## Table of computed densities of states near the Fermi level for crystals that contain niobium

Below we give the densities of states near the Fermi level for 19 crystals that contain niobium, as calculated with optB88-vdW in CP2K. A preceding relaxation with r2SCAN provides the crystal structures used here. We derive the mean atomic mass from each formula, independently of the calculations.

| crystal | structure | DOS within 0.2 eV of the Fermi level (states/eV per atom) | mean atomic mass (u) |
|---|---|---|---|
| NbAlRu2 | Heusler | 0.080 | 80.5 |
| TaNb2N3 | Cm | 0.086 | 68.1 |
| NbN | WC type | 0.121 | 53.5 |
| Nb2VN3 | R32 | 0.149 | 46.5 |
| Ta5NbC3 | Cm | 0.244 | 114.9 |
| Nb3MoN4 | Pmm2 | 0.273 | 53.8 |
| NbSiC2 | P-4m2 | 0.312 | 36.3 |
| ZrNbC2 | R-3m | 0.324 | 52.0 |
| Hf2Nb2CN3 | R-3m | 0.343 | 74.6 |
| ZrHfNb2N4 | Pmm2 | 0.435 | 63.9 |
| HfNb2VN4 | Pmm2 | 0.443 | 58.9 |
| Ti2NbN3 | I4/mmm | 0.444 | 38.4 |
| Nb3MoCN3 | Pmm2 | 0.457 | 53.6 |
| TiNbN2 | I4_1/amd | 0.463 | 42.2 |
| NbO2 | rutile | 0.485 | 41.6 |
| Nb2V2CN3 | P3m1 | 0.555 | 42.7 |
| Nb3C2 | P6_3/mmc | 0.679 | 60.5 |
| NbCd | Pmma | 0.819 | 102.7 |
| Nb8In | I4/mmm | 1.043 | 95.3 |

In this set, the mean atomic mass does not follow the density of states near the Fermi level in any evident way. The table spans density of states near the Fermi level values between 0.080 states/eV per atom, for NbAlRu2, and 1.043 states/eV per atom, for Nb8In.